Calculations with r2SCAN in GPAW give the band gaps of the 6 crystals of space group Pmn2_1 that contain selenium listed in the table below. Before these calculations were made, the structures were relaxed with PBEsol, a different method. Unlike the other columns, the mean atomic mass is not calculated but follows from the formula alone.

```
crystal  band gap (eV)  mean atomic mass (u)
AlGaSe3           1.05                  66.7
LiGaSeS           1.14                  46.9
Pb2SeS            0.46                 131.4
FeTeSe            0.61                  87.5
CdPbSe2           0.91                 119.4
Zn2TeSe           1.42                  84.3
```

A higher mean atomic mass mostly goes together with a smaller band gap in this table, although some crystals depart from this. CdPbSe2 is an exception: its mean atomic mass is higher than that of FeTeSe (119.4 u against 87.5 u), yet its band gap is larger, 0.91 eV against 0.61 eV. The band gap spans a range from 0.46 eV for Pb2SeS up to 1.42 eV for Zn2TeSe.